# Calculated formation energy and maximum zone-centre phonon frequency without LO shift for a set of crystals that contain aluminium

Using PET-MAD-S 1.6 within UPET, we calculated the formation energy and maximum zone-centre phonon frequency without LO shift of 6 crystals that contain aluminium. The results are collected in the table.

| crystal | formation energy (eV/atom) | max. phonon at Γ, no LO shift (cm⁻¹) |
|---|---|---|
| AlGaSbAs (R3m) | -0.38 | 329 |
| Al4Cu4Se7S (Imm2) | -0.77 | 401 |
| Al2InAsP2 (Imm2) | -0.57 | 414 |
| Al3P2N (Imm2) | -0.85 | 658 |
| YSc2Al2N5 (I4mm) | -1.63 | 752 |
| YAl2InN4 (P3m1) | -1.09 | 836 |

A higher formation energy is, for the most part, accompanied by a lower maximum zone-centre phonon frequency without LO shift. This tendency is not without exceptions. Although Al2InAsP2 has the higher formation energy (-0.57 eV/atom against -0.77 eV/atom for Al4Cu4Se7S), its maximum zone-centre phonon frequency without LO shift of 414 cm⁻¹ is higher than that of Al4Cu4Se7S, 401 cm⁻¹. The highest maximum zone-centre phonon frequency without LO shift in the table, 836 cm⁻¹, belongs to YAl2InN4, and the lowest, 329 cm⁻¹, to AlGaSbAs. Averaged over the 3 crystals that contain nitrogen, the maximum zone-centre phonon frequency without LO shift is 749 cm⁻¹. The other crystals average 381 cm⁻¹.